**Crystals that contain gold compared by density of states near the Fermi level and Fermi velocity**

Here we compare 12 crystals that contain gold. For each one the table gives the density of states near the Fermi level and Fermi velocity. The values come from LDA calculations in VASP 6.6.1. The crystal structures come from an earlier relaxation with PBE.

| crystal | structure | DOS within 0.2 eV of the Fermi level (states/eV per atom) | mean Fermi velocity (×10⁵ m/s) |
|---|---|---|---|
| KNaAu2 | P4/mmm | 0.151 | 6.499 |
| CuAu | P4/mmm | 0.315 | 11.081 |
| InCuAu | P3m1 | 0.330 | 9.667 |
| CuAuSn2 | P-3m1 | 0.335 | 11.177 |
| InCuAuSb | P3m1 | 0.337 | 9.526 |
| MnAu2 | I4/mmm | 0.359 | 7.296 |
| ScAu2 | I4/mmm | 0.375 | 5.638 |
| InAuSn2 | P-3m1 | 0.380 | 8.963 |
| AuPdSn2 | P-3m1 | 0.398 | 8.706 |
| HfAu2 | I4/mmm | 0.520 | 3.076 |
| ZrAu2 | I4/mmm | 0.586 | 2.504 |
| NiAgAuPd | Cm | 1.005 | 2.697 |

The Fermi velocity ranges from 2.504 ×10⁵ m/s for ZrAu2 to 11.177 ×10⁵ m/s for CuAuSn2. The table shows a trend. The density of states near the Fermi level is usually lower in crystals whose Fermi velocity is higher. An exception is InCuAuSb against KNaAu2. Its Fermi velocity is higher (9.526 ×10⁵ m/s against 6.499 ×10⁵ m/s), yet its density of states near the Fermi level is higher (0.337 states/eV per atom against 0.151 states/eV per atom). Group the crystals. Those that contain copper (4 of them) average 10.363 ×10⁵ m/s in Fermi velocity. The remaining ones average 5.672 ×10⁵ m/s.